### Mean nearest-neighbour distance, Poisson's ratio and bulk modulus: calculated values for crystals that contain tin

This table gives calculated values of the mean nearest-neighbour distance, Poisson's ratio and bulk modulus for 6 crystals that contain tin, obtained with rVV10 in the unnamed plane-wave code.

| crystal | structure | mean nearest-neighbour distance (Å) | Poisson's ratio | bulk modulus (GPa) |
|---|---|---|---|---|
| NbSn3S8 | P-3m1 | 2.56 | 0.2892 | 37.3 |
| WSnTeS3 | P2_1/m | 2.54 | 0.3733 | 32.7 |
| Ge3Sn5Te4 | Cm | 2.75 | 0.3065 | 32.4 |
| SnTeS | P4_2mc | 2.62 | 0.3831 | 28.4 |
| Ge3SnTeSe3 | Pm | 2.66 | 0.2925 | 26.9 |
| GeSnI4 | P2/m | 3.10 | 0.3025 | 18.5 |

The mean nearest-neighbour distance is largest for GeSnI4 (3.10 Å) and smallest for WSnTeS3 (2.54 Å). In most of the table, where the bulk modulus is higher, the mean nearest-neighbour distance is smaller. Compare NbSn3S8 (bulk modulus 37.3 GPa, mean nearest-neighbour distance 2.56 Å) with WSnTeS3 (bulk modulus 32.7 GPa, mean nearest-neighbour distance 2.54 Å). The bulk modulus is higher for NbSn3S8, but the mean nearest-neighbour distance is larger, contrary to the tendency.